Crystals of space group Fm-3m that contain oxygen: calculated transverse speed of sound and lattice parameter a

This table collects SevenNet-0 results for the transverse speed of sound and lattice parameter a of 12 crystals of space group Fm-3m that contain oxygen. I performed the calculations with SevenNet.

```json
[
  {"crystal": "CaV2O6", "transverse speed of sound (km/s)": 4.917, "a (Å)": 7.518},
  {"crystal": "CaNb2O6", "transverse speed of sound (km/s)": 4.670, "a (Å)": 7.985},
  {"crystal": "Ca6TiO8", "transverse speed of sound (km/s)": 4.374, "a (Å)": 9.507},
  {"crystal": "SrTi2SnO6", "transverse speed of sound (km/s)": 4.064, "a (Å)": 7.893},
  {"crystal": "Sr2TiMnO6", "transverse speed of sound (km/s)": 3.937, "a (Å)": 7.787},
  {"crystal": "CsRbSb2O6", "transverse speed of sound (km/s)": 3.650, "a (Å)": 8.281},
  {"crystal": "Ba2NbSnO6", "transverse speed of sound (km/s)": 3.184, "a (Å)": 8.431},
  {"crystal": "Ba2TiPbO6", "transverse speed of sound (km/s)": 3.127, "a (Å)": 8.374},
  {"crystal": "Ca6GeSnO2", "transverse speed of sound (km/s)": 3.034, "a (Å)": 9.583},
  {"crystal": "NbVAg2O6", "transverse speed of sound (km/s)": 2.954, "a (Å)": 7.845},
  {"crystal": "TaAlPb2O6", "transverse speed of sound (km/s)": 2.909, "a (Å)": 7.919},
  {"crystal": "TiSnPb2O6", "transverse speed of sound (km/s)": 2.786, "a (Å)": 8.097}
]
```

I find no clear relation between the transverse speed of sound and the lattice parameter a in this set. CaV2O6 shows the highest transverse speed of sound in the table, 4.917 km/s, while TiSnPb2O6 shows the lowest, 2.786 km/s.